The following table lists 14 crystals that contain oxygen together with their volume per atom and maximum atomic spin moment, values that were obtained from r2SCAN calculations carried out in VASP.

```
crystal,volume per atom (Å³),max. spin moment of an atom (μB)
Ta2CoO6 (P4_2/mnm),11.4,2.7
KMgNiIO6 (P312),15.0,1.6
Ca2RuBiO6 (Fm-3m),14.4,2.2
SrCaRu2O6 (P4/mmm),12.0,1.5
MgMnO3 (cubic perovskite),10.0,2.7
Zn5CuO6 (P3m1),11.8,0.6
FeSbO2F2 (C2/c),13.1,4.2
BaTiFe2O6 (R3),11.8,4.0
LaFe3B4O12 (R32),10.3,4.2
CdFe2O4 (I4_1/amd),11.8,4.1
TiV3O8 (Cm),11.4,1.2
CdCuSiGeO6 (R3),10.1,0.6
AlFe2O4 (Imma),10.2,4.0
FePO4 (Cmcm),10.7,4.2
```

No clear relation between the volume per atom and the maximum atomic spin moment emerges from these results. For the 6 crystals that contain iron, the maximum atomic spin moment averages 4.1 μB, whereas for the remaining crystals it averages 1.6 μB. Although the volume per atom of SrCaRu2O6 (12.0 Å³) is almost identical to that of BaTiFe2O6 (11.8 Å³), the two differ markedly in maximum atomic spin moment, with 1.5 μB against 4.0 μB.